## Table of density of states near the Fermi level, distance to the site's neighbours and substitution energy for oxygen-doped crystals

For 6 oxygen-doped crystals, the density of states near the Fermi level, distance to the site's neighbours and substitution energy were calculated with r2SCAN, using the unnamed code, and are given in the following table.

```
crystal  crystal structure                            defect  DOS within 0.4 eV of the Fermi level (states/eV per atom)  mean distance to neighbours (Å)  substitution energy (eV)
Hf3TiN4               C2/m         O-doped, cell of 48 atoms                                                      0.357                             2.31                     −1.19
Hf2TiN3             P2_1/m         O-doped, cell of 24 atoms                                                      0.352                             2.31                     −1.07
W2N3                     –  O-doped, sheet, cell of 35 atoms                                                      0.300                             2.06                     −3.19
Ta2CN               Cmc2_1         O-doped, cell of 32 atoms                                                      0.469                             2.28                     −1.91
HfN              NiAs type         O-doped, cell of 48 atoms                                                      0.241                             2.31                     −1.44
Nb2C             CdI2 type         O-doped, cell of 27 atoms                                                      0.404                             2.23                     −1.97
```

A higher substitution energy goes, as a rule, with a larger distance to the site's neighbours. A mean substitution energy of −1.23 eV is found for the 3 crystals that contain hafnium, and one of −2.36 eV for the rest. The substitution energy ranges from −3.19 eV for O-doped W2N3 to −1.07 eV for O-doped Hf2TiN3.

Each defect is neutral, and its energy is computed for atoms exchanged with the pure elements.